Here we compare 8 crystals of space group C2 by their band gap and effective hole mass. The values are not measured but calculated, with PBEsol in GPAW. The mean atomic mass follows from the formula of each crystal and is not among the calculated results.

| crystal | band gap (eV) | mean atomic mass (u) | hole mass (mₑ) |
|---|---|---|---|
| NaCuH2S2 | 2.409 | 25.4 | 1.38 |
| MgZn4CdS6 | 1.976 | 49.2 | 0.39 |
| NaCuH2Se2 | 1.878 | 41.1 | 1.11 |
| MgZn4CdSe6 | 1.236 | 72.7 | 0.25 |
| MgZn4CdTe6 | 1.232 | 97.0 | 0.21 |
| Ga3InCd2S8 | 1.045 | 57.5 | 0.48 |
| ZnHgSiSe2S2 | 1.018 | 73.7 | 0.36 |
| MgZn4CdO6 | 0.697 | 41.2 | 0.43 |

Of all the crystals listed, NaCuH2S2 has the largest effective hole mass (1.38 mₑ) and MgZn4CdTe6 the smallest (0.21 mₑ). Crystals with a larger effective hole mass mostly have a lower mean atomic mass. An exception is Ga3InCd2S8: its effective hole mass is larger than that of MgZn4CdS6 (0.48 mₑ against 0.39 mₑ), yet its mean atomic mass is higher (57.5 u against 49.2 u). In the series MgZn4CdO6 0.43 mₑ, MgZn4CdS6 0.39 mₑ, MgZn4CdSe6 0.25 mₑ, MgZn4CdTe6 0.21 mₑ, only one element changes, moving down its group, and the effective hole mass falls at each step. As a rule, band gaps from PBEsol fall below the measured values.